Calculated volume per atom and effective electron mass for a set of crystals of three elements

Below are 12 crystals of three elements with their volume per atom and effective electron mass. The values were calculated with r2SCAN, using VASP 6.6.1.

\begin{tabular}{lrrr}
\hline
crystal & structure & volume per atom (Å³) & electron mass (mₑ) \\
\hline
Ga3In2As5 & Imm2 & 24.928 & 0.03 \\
Si6GeC5 & P31m & 11.755 & 0.34 \\
KBaI3 & R-3 & 52.868 & 0.36 \\
Zr3HfSe8 & P-43m & 23.905 & 0.40 \\
Al3B4N7 & R3m & 7.853 & 0.42 \\
Zr2Pb3O7 & I4/mmm & 15.170 & 0.43 \\
Cs3CdBr5 & I4/mcm & 41.272 & 0.49 \\
HfGeO4 & I-4m2 & 12.212 & 0.52 \\
Ta2Zn4O9 & P-3c1 & 10.991 & 0.53 \\
Rb2PtCl6 & Fm-3m & 27.494 & 0.74 \\
Zr3N2O3 & Cmc2\_1 & 14.390 & 1.33 \\
LaTaO4 & Cmc2\_1 & 13.709 & 1.51 \\
\hline
\end{tabular}

KBaI3 has the largest volume per atom in the table (52.868 Å³). The smallest volume per atom belongs to Al3B4N7 (7.853 Å³). In this table the effective electron mass and the volume per atom show no clear relation.